## Notes on point defects in crystals that contain sulfur: defect formation energy, outward shift of the neighbours and gap between filled and empty levels

This table gives the defect formation energy, outward shift of the neighbours and gap between filled and empty levels of 6 point defects in crystals that contain sulfur. The values are results of calculations with PBE in VASP.

| crystal | crystal structure | defect | defect formation energy (eV) | mean outward shift of neighbours (Å) | gap between filled and empty levels (eV) |
|---|---|---|---|---|---|
| GaInCu2S4 | I-4 | In-on-Cu antisite (site 2 of 2), cell of 32 atoms | 2.138 | 0.271 | 0.0 |
| MgZn2HgS4 | P3m1 | Hg vacancy, cell of 31 atoms | 2.329 | -0.190 | 0.0 |
| Mg4TeSeS2 | Cmmm | S vacancy, cell of 31 atoms | 3.961 | 0.123 | 0.0 |
| ReTeS | F-43m | S-on-Re antisite, cell of 24 atoms | 2.909 | -0.236 | 0.0 |
| Ce2TeS2 | P-3m1 | Te vacancy, cell of 29 atoms | 3.174 | 0.231 | 0.0 |
| Ca4Al6SO12 | I-43m | Al vacancy, cell of 45 atoms | 12.617 | 0.084 | 0.1 |

Here the defect formation energy does not follow the outward shift of the neighbours in any clear way. Among these crystals, the outward shift of the neighbours of the In-on-Cu antisite in GaInCu2S4 is largest, namely 0.271 Å. That of the S-on-Re antisite in ReTeS is smallest, namely -0.236 Å.